## Calculated electron affinity and minimum direct gap for films that contain sulfur

Entries: 15 films that contain sulfur. Columns: electron affinity and minimum direct gap, as calculated with PBEsol in VASP.

| crystal | crystal structure | film | electron affinity (eV) | minimum direct gap (eV) |
|---|---|---|---|---|
| CuSbS2(100) | Pnma | 12.0 Å | 4.8 | 0.414 |
| Na4Ag2S3(111) | – | 11 Å, Ag at the surface | 4.7 | 0.698 |
| Al6SeC3S2(10-10) | P31m | 5.2 Å | 3.8 | 0.812 |
| Cd2SeS(11-20) | R-3m | 3.9 Å | 4.3 | 0.951 |
| TiCu4S4(001) | I-42m | 10.5 Å | 4.8 | 1.301 |
| BaSeS3(001) | P2_1/m | 6.8 Å | 3.7 | 1.323 |
| GaInS2(100) | Pmn2_1 | 7.5 Å | 4.5 | 1.452 |
| Na2AgH3S3(100) | – | 11 Å, Ag at the surface | 4.0 | 1.680 |
| MgCd3Se2S2(010) | Cm | 6.3 Å | 4.0 | 1.901 |
| CdPbSeS(11-20) | R3m | 6.1 Å | 3.2 | 2.070 |
| MgZnCd2S4(11-20) | P3m1 | 8.0 Å | 3.9 | 2.233 |
| Mg3TeSeS(11-20) | P3m1 | 6.4 Å | 3.3 | 2.373 |
| LiZnPS4(100) | I-4 | 8.6 Å | 3.6 | 2.751 |
| NaLuS2(11-20) | R-3m | 3.9 Å | 2.7 | 3.029 |
| Zn2BeSeS2(11-20) | P3m1 | 3.7 Å | 3.0 | 3.224 |

The minimum direct gap tends to fall as the electron affinity rises, with some exceptions. The comparison between GaInS2(100) and Al6SeC3S2(10-10) breaks the pattern. The electron affinity is 4.5 eV for GaInS2(100) and 3.8 eV for Al6SeC3S2(10-10), but the minimum direct gap of GaInS2(100), 1.452 eV, is larger than the 0.812 eV found for Al6SeC3S2(10-10).